### Films that contain oxygen: calculated ionisation energy, band gap and electron affinity

For 6 films that contain oxygen, the ionisation energy, band gap and electron affinity were calculated with vdW-DF-C09 using SIESTA, and the results are collected in the table. The calculations started from crystal structures that had been relaxed with HSE06.

| crystal | crystal structure | film | ionisation energy (eV) | band gap (eV) | electron affinity (eV) |
|---|---|---|---|---|---|
| Ca2PtO4(100) | Pbam | 14.3 Å | 4.0 | 0.6 | 3.39 |
| Ba4P2O(110) | Cmce | 16.2 Å | 1.8 | 1.3 | 0.50 |
| ZnGeO3(100) | Pnma | 7.6 Å | 6.5 | 1.6 | 4.94 |
| TiO2(110) | Pbcn | 7.0 Å | 7.4 | 2.9 | 4.48 |
| La2MgHfO6(11-20) | R-3 | 11.4 Å | 5.7 | 3.9 | 1.84 |
| CaWO4(101) | I4_1/a | 9.5 Å | 5.9 | 4.4 | 1.52 |

The ionisation energy and the electron affinity mostly rose together: crystals with a higher ionisation energy generally showed a larger electron affinity. Against this tendency, CaWO4(101) had a higher ionisation energy than Ca2PtO4(100) (5.9 eV against 4.0 eV) but an electron affinity that was smaller (1.52 eV against 3.39 eV). The electron affinity ranged from 0.50 eV for Ba4P2O(110) to 4.94 eV for ZnGeO3(100), so these two crystals had the smallest and the largest electron affinity in the set.